We have now calculated the net spin moments per atom for 7 crystals of space group Cmmm, using HSE06 in the unnamed code, and the results are collected in the table. Before these calculations, we relaxed all structures with PBEsol. The mean atomic mass needs no calculation, since the formula fixes it.

| crystal | mean atomic mass (u) | net moment per atom (μB) |
|---|---|---|
| NbVO4 | 35 | 0.33 |
| VAsF | 48 | 0.77 |
| Al3Fe4Ni | 45 | 1.28 |
| VNF | 28 | 0.33 |
| NbRuO4 | 43 | 0.00 |
| VPF | 34 | 0.42 |
| Zr3VN4 | 48 | 0.23 |

Across these crystals, the mean atomic mass does not follow the net spin moment per atom in any obvious direction. The net spin moment per atom grows steadily along VNF 0.33 μB, VPF 0.42 μB, VAsF 0.77 μB, where only one element moves down its group. The net spin moment per atom is largest for Al3Fe4Ni and smallest for NbRuO4, with values of 1.28 μB and 0.00 μB.